10 point defects in crystals that contain selenium listed. Their outward shift of the neighbours, maximum shift of a host atom and gap between filled and empty levels were calculated with rev-vdW-DF2, run in VASP 6.6.1.

```
crystal,crystal structure,defect,mean outward shift of neighbours (Å),max. shift of a host atom (Å),gap between filled and empty levels (eV)
MoTeSe,P-6m2,"Te-on-Se antisite, cell of 24 atoms",0.05,0.050,0.67
Ga2TeSe,P6_3mc,"Te vacancy, cell of 31 atoms",-0.24,0.258,0.05
WMoSeS3,P3m1,"W-on-Mo antisite, cell of 24 atoms",0.00,0.005,0.84
W3MoTeSe7,P3m1,"Se vacancy (site 6 of 7), cell of 35 atoms",-0.01,0.073,0.10
WTeSe,P3m1,"Te-on-Se antisite (site 3 of 4), cell of 36 atoms",0.11,0.105,0.45
WMoTe2Se2,P-6m2,"Mo-on-W antisite, cell of 24 atoms",0.00,0.008,0.70
W2TeSe3,P3m1,"Se vacancy (site 3 of 6), cell of 35 atoms",-0.07,0.076,0.14
PdSeS,P2_1/c,"S-on-Se antisite, cell of 24 atoms",-0.05,0.061,0.00
Hf2Sn2Se5S3,P3m1,"Sn-on-Hf antisite (site 1 of 2), cell of 36 atoms",0.06,0.129,0.00
GeSb2Te2Se2,R3m,"Sb-on-Te antisite (6-fold site), cell of 28 atoms",-0.05,0.395,0.00
```

The maximum shift of a host atom of the Sb-on-Te antisite in GeSb2Te2Se2 is the largest here, 0.395 Å. That of the W-on-Mo antisite in WMoSeS3 is the smallest, 0.005 Å. Crystals with a larger maximum shift of a host atom mostly have a smaller gap between filled and empty levels. Not without exceptions. Compare the Te-on-Se antisite in WTeSe and the S-on-Se antisite in PdSeS. The Te-on-Se antisite in WTeSe has the larger maximum shift of a host atom, 0.105 Å against 0.061 Å. But its gap between filled and empty levels is larger, 0.45 eV against 0.00 eV.